For 7 point defects in crystals that contain hydrogen, the defect formation energy, density of states near the Fermi level and maximum shift of a host atom listed here come from calculations with PBE, carried out in VASP.

| crystal | crystal structure | defect | defect formation energy (eV) | DOS within 0.4 eV of the Fermi level (states/eV per atom) | max. shift of a host atom (Å) |
|---|---|---|---|---|---|
| NbH2 | fluorite | H vacancy, cell of 47 atoms | −0.059 | 0.4 | 0.0 |
| HfVH4 | R-3m | H vacancy (10-fold site), cell of 23 atoms | 0.572 | 0.5 | 0.1 |
| ScNbH2 | Pmmm | Nb-on-Sc antisite, cell of 32 atoms | 1.010 | 0.5 | 0.1 |
| ZrHfH4 | C2/m | N interstitial, cell of 25 atoms | 0.137 | 0.3 | 0.2 |
| ZrTi2H3 | Ama2 | Ti vacancy (site 1 of 2), cell of 23 atoms | 2.342 | 0.7 | 0.2 |
| LaScH4 | R-3m | Sc vacancy, cell of 23 atoms | 3.311 | 0.3 | 0.3 |
| ZrTiH2 | Pmmm | Ti interstitial, cell of 33 atoms | 2.497 | 0.6 | 1.1 |

Of all the crystals listed, the Sc vacancy in LaScH4 has the highest defect formation energy, namely 3.311 eV, and the H vacancy in NbH2 the lowest, namely −0.059 eV. There is a general trend linking the two properties. Crystals whose maximum shift of a host atom is larger mostly have a defect formation energy that is higher too. Not every crystal follows suit. Although the N interstitial in ZrHfH4 exceeds the Nb-on-Sc antisite in ScNbH2 in maximum shift of a host atom, with 0.2 Å against 0.1 Å, its defect formation energy of 0.137 eV is lower than that of the Nb-on-Sc antisite in ScNbH2, which is 1.010 eV.

Here the defects carry no charge, and their energies are calculated for exchange of atoms with the pure elements.